Calculated values (HSE06@PBE, GPAW) of the minimum direct gaps are tabulated for 12 crystals that contain lead. Geometries: relaxed earlier with rev-vdW-DF2. Mean atomic masses are taken from the formulas, not from the calculations.

```
crystal,minimum direct gap (eV),mean atomic mass (u)
HgPb2I6 (P3m1),2.2,152.9
SnPb3I8 (P3m1),2.6,146.3
PbSe (P6_3/mmc),1.6,143.1
PbIBr (P3m1),3.1,138.0
Pb4Se3S (Pmm2),0.6,137.2
HgPbSeS (P6_3mc),1.4,129.7
Pb4SeS3 (P4/mmm),0.7,125.5
CdPbSe2 (P3m1),1.6,119.4
PbO (Pmn2_1),2.7,111.6
GePbSeS (Pmn2_1),0.9,97.7
ZnPbSeS (P6_3mc),1.9,95.9
SnPbO2 (Pma2),2.7,89.5
```

Minimum direct gap: maximum for PbIBr (3.1 eV), minimum for Pb4Se3S (0.6 eV). No tendency linking the minimum direct gap to the mean atomic mass can be made out from these values. For PbIBr and Pb4Se3S, the mean atomic masses nearly coincide at 138.0 u and 137.2 u, whereas the minimum direct gap is 3.1 eV for PbIBr and 0.6 eV for Pb4Se3S.